For 11 crystals that contain oxygen, the table shows band gaps. These are results of LDA calculations run in CP2K. The structures used here were relaxed in advance at the r2SCAN level. The column of mean atomic mass needs no calculation, only the formula.

| crystal | structure | band gap (eV) | mean atomic mass (u) |
|---|---|---|---|
| La4NiO8 | Cmmm | 0.61 | 57 |
| NiSb2O6 | P-31m | 0.62 | 44 |
| YCuO2 | R-3m | 2.68 | 46 |
| CaCO3 | Ama2 | 4.42 | 20 |
| CdO | rock salt | 0.00 | 64 |
| Y3GeN3O2 | Fmm2 | 2.14 | 46 |
| B6O | R-3m | 1.95 | 12 |
| In2CuGeO6 | P-6m2 | 0.00 | 46 |
| Al2O3 | R3m | 4.20 | 20 |
| CaO | rock salt | 3.39 | 28 |
| Zn4Cd3O7 | Imm2 | 0.00 | 51 |

Crystals with a larger band gap mostly have a lower mean atomic mass. CaO goes against this. Its band gap is larger than that of B6O (3.39 eV against 1.95 eV), yet its mean atomic mass is higher (28 u against 12 u).